The table below lists density of states near the Fermi level, change in volume per atom and distance to the site's neighbours for 17 point defects in crystals that contain selenium, calculated with rVV10 in the unnamed code.

| crystal | crystal structure | defect | DOS within 0.4 eV of the Fermi level (states/eV per atom) | change in volume (%) | mean distance to neighbours (Å) |
|---|---|---|---|---|---|
| TaMo4Se10 | P1 | Sb-doped, cell of 30 atoms | 0.3 | 3.9 | 2.78 |
| Hf3WSe8 | Pmm2 | Bi-doped, cell of 24 atoms | 0.5 | 1.1 | 3.23 |
| PtSe2 | CdI2 type | 16.7% Mg | 0.3 | 0.5 | 2.70 |
| TiSe2 | CdI2 type | Au-doped, cell of 27 atoms | 0.5 | 0.4 | 2.70 |
| Hf2TeSeS2 | P3m1 | Lu-doped, cell of 24 atoms | 0.2 | 0.2 | 2.73 |
| NbSn2Se3S3 | P3m1 | As-doped, cell of 36 atoms | 0.3 | -0.1 | 2.62 |
| TaSe2 | P6_3/mmc | 6.25% V | 0.5 | -0.3 | 2.59 |
| Hf3TaTeSe7 | P3m1 | Re-doped, cell of 48 atoms | 0.2 | -0.3 | 2.67 |
| TaW3Te4Se4 | P3m1 | Sb-doped, cell of 36 atoms | 0.4 | -0.3 | 2.80 |
| Ta2MoTe2Se4 | P3m1 | Sb-doped, cell of 36 atoms | 0.6 | -0.4 | 2.82 |
| Hf2Te3Se | P3m1 | Bi-doped, cell of 24 atoms | 0.5 | -0.4 | 3.24 |
| NbW3Se8 | P-6m2 | S-doped, cell of 36 atoms | 0.3 | -0.4 | 2.45 |
| VSe2 | CdI2 type | S-doped, cell of 27 atoms | 0.7 | -0.7 | 2.36 |
| ZrSe3 | P2_1/m | 4.17% Bi | 0.3 | -1.0 | 3.14 |
| Hf5Te3Se7 | P3m1 | V-doped, cell of 45 atoms | 0.3 | -1.1 | 2.71 |
| NbWSe4 | P-6m2 | Cr-doped, cell of 24 atoms | 0.3 | -1.1 | 2.54 |
| Ge3Sb2Se6 | R3m | 25% Si | 0.3 | -3.1 | 2.78 |

Within this set, the distance to the site's neighbours gives no clear indication of the change in volume per atom.